**Calculated density of states near the Fermi level and surface energy of films that contain zinc**

We begin with a table of 7 films that contain zinc. It shows the density of states near the Fermi level and surface energy of each crystal, calculated in Quantum ESPRESSO 7.5 with PBEsol.

| crystal | crystal structure | film | DOS within 0.2 eV of the Fermi level (states/eV per atom) | surface energy (J/m²) |
|---|---|---|---|---|
| ZnBeHg2(001) | P2_1 | 6.3 Å | 0.5 | 0.484 |
| MnZnSe2(10-10) | P-3m1 | 9.8 Å | 0.3 | 0.501 |
| Zn2Al3(001) | C2/m | 11.9 Å | 0.4 | 1.087 |
| ZnAl4Ag2Pd(010) | Amm2 | 7.4 Å | 0.3 | 1.131 |
| Zr2ZnPt(110) | P4mm | 7.1 Å | 0.8 | 1.637 |
| Zr2ZnPd(110) | P4/mmm | 7.1 Å | 1.3 | 1.795 |
| Zr4ZnPt(100) | C2/m | 5.4 Å | 1.5 | 2.162 |

It is useful to divide the table into two groups. For the 3 crystals that contain zirconium, the mean density of states near the Fermi level is 1.2 states/eV per atom. For the other crystals it is 0.4 states/eV per atom. The table suggests a connection between density of states near the Fermi level and surface energy. Crystals with a higher density of states near the Fermi level usually show a higher surface energy as well. The trend does not hold for ZnBeHg2(001) and ZnAl4Ag2Pd(010). Although the density of states near the Fermi level of ZnBeHg2(001) is higher (0.5 states/eV per atom compared with 0.3 states/eV per atom), its surface energy of 0.484 J/m² is lower than the 1.131 J/m² of ZnAl4Ag2Pd(010).